For 9 crystals that contain aluminium, the Debye temperature, bulk modulus and volume per atom were calculated with SevenNet-0 using SevenNet, and the results are collected in the table below.

```
crystal,elastic Debye temperature (K),bulk modulus (GPa),volume per atom (Å³)
YSc4Al2N7 (Cm),724,193,11.25
LuAl2BiO6 (R3),482,143,10.77
AlIn3O6 (R-3),442,164,12.11
Al3Co2CuRu2 (P2/m),403,158,12.75
Al5As4P (I-4),385,75,22.94
Al2Cu (antifluorite),368,105,15.99
Al3CoRh2 (P-3m1),332,182,13.02
Hf3NbAl12 (Im-3m),252,109,16.78
Ta3NbAl12 (Im-3m),223,125,16.00
```

Of the crystals in the table, YSc4Al2N7 has the highest bulk modulus (193 GPa) and Al5As4P the lowest (75 GPa). In most cases, a larger volume per atom is accompanied by a lower bulk modulus. The tendency does not hold for Al3CoRh2 and LuAl2BiO6. The volume per atom is 13.02 Å³ for Al3CoRh2 and 10.77 Å³ for LuAl2BiO6, but the bulk modulus of Al3CoRh2, 182 GPa, is higher than the 143 GPa of LuAl2BiO6.